### Calculated density, density of states near the Fermi level and mean nearest-neighbour distance of crystals that contain silicon

We calculated the density, density of states near the Fermi level and mean nearest-neighbour distance of 7 crystals that contain silicon with HISS, using the unnamed plane-wave code, and collected the results in this table. The mean atomic mass isn't a calculated result. It follows directly from the formula.

```
crystal    structure  mean atomic mass (u)  density (g/cm³)  DOS within 0.2 eV of the Fermi level (states/eV per atom)  mean nearest-neighbour distance (Å)
Pt4SiGe       P4/mmm                146.84           15.489                                                      0.188                                 2.46
ZrTaSi          Fmmm                100.09            9.646                                                      0.422                                 2.66
ZrTiSi         P-62m                 55.73            5.349                                                      0.382                                 2.65
TiTaSi         P-62m                 85.63            9.234                                                      0.369                                 2.55
HfMoSi         P-62m                100.84           10.291                                                      0.545                                 2.61
Ti2V2SiGe       P4mm                 49.72            5.780                                                      0.370                                 2.53
Nb2CuSi2        Immm                 61.11            7.092                                                      0.332                                 2.44
```

On the whole, a higher density of states near the Fermi level goes along with a larger mean nearest-neighbour distance in this table. Not every pair fits. The density of states near the Fermi level of HfMoSi is higher than that of ZrTaSi (0.545 states/eV per atom against 0.422 states/eV per atom), and still the mean nearest-neighbour distance of HfMoSi is smaller (2.61 Å against 2.66 Å). ZrTaSi comes out on top for mean nearest-neighbour distance with 2.66 Å, while Nb2CuSi2 sits at the bottom with 2.44 Å.